The table lists the calculated ionisation energy, electron affinity and minimum direct gap of 10 films that contain silicon, obtained with PBE+D3(BJ) in CP2K. The crystal structures were relaxed beforehand with PBEsol.

```
crystal            crystal structure             film  ionisation energy (eV)  electron affinity (eV)  minimum direct gap (eV)
SnSiO4(100)                      I-4            7.9 Å                     8.5                    5.44                     3.16
SiGeO4(010)                   P2_1/c            6.5 Å                     8.6                    5.64                     2.94
MgSiN2(110)                    I-42d            8.1 Å                     5.4                    2.88                     2.66
In2Si2O7(110)                   C2/m            5.2 Å                     7.4                    5.32                     2.15
SiGe3Sn2(010)                     Cm  4.2 Å, H-capped                     5.0                    3.13                     2.05
ZnSiP2(11-20)                   P3m1            3.7 Å                     5.8                    4.24                     1.87
ZnSiCS(11-20)                    R3m            8.2 Å                     4.7                    3.95                     0.95
Si4Ge2SnC3(11-20)               P3m1            3.5 Å                     5.0                    4.22                     0.81
SiC3(11-20)                      R3m            4.2 Å                     4.5                    4.00                     0.46
Si2Ge4Sn3C(100)                 Imm2            4.0 Å                     4.5                    4.08                     0.44
```

In most cases the ionisation energy is higher where the minimum direct gap is larger. SnSiO4(100) departs from this: its minimum direct gap is larger than that of SiGeO4(010) (3.16 eV against 2.94 eV), yet its ionisation energy is lower (8.5 eV against 8.6 eV). Among these crystals the minimum direct gap is largest for SnSiO4(100) (3.16 eV) and smallest for Si2Ge4Sn3C(100) (0.44 eV).